## Volume per atom, effective electron mass and band gap for a set of crystals that contain tin

This section reports volume per atom, effective electron mass and band gap of 6 crystals that contain tin, computed with AM05 in VASP 6.6.1.

```
crystal       structure  volume per atom (Å³)  electron mass (mₑ)  band gap (eV)
Sr2HfSnO6          C2/m                 13.42               0.393            4.1
Be2SiSnN4          Ama2                  9.67               0.360            2.2
SiSnC2             P3m1                 13.13               0.413            1.1
ThPtSn     half-Heusler                 25.42               0.311            0.7
NaSnP            P6_3mc                 25.44               0.276            0.6
Sn3N4              P31c                 17.04               0.102            0.3
```

- The band gap ranges from 0.3 eV for Sn3N4 to 4.1 eV for Sr2HfSnO6.
- Crystals with a larger band gap tend to have a larger effective electron mass as well, though not in every case.
- The tendency does not hold for Sr2HfSnO6 compared with SiSnC2. With a larger band gap (4.1 eV, against 1.1 eV for SiSnC2), Sr2HfSnO6 has a smaller effective electron mass, 0.393 mₑ against 0.413 mₑ.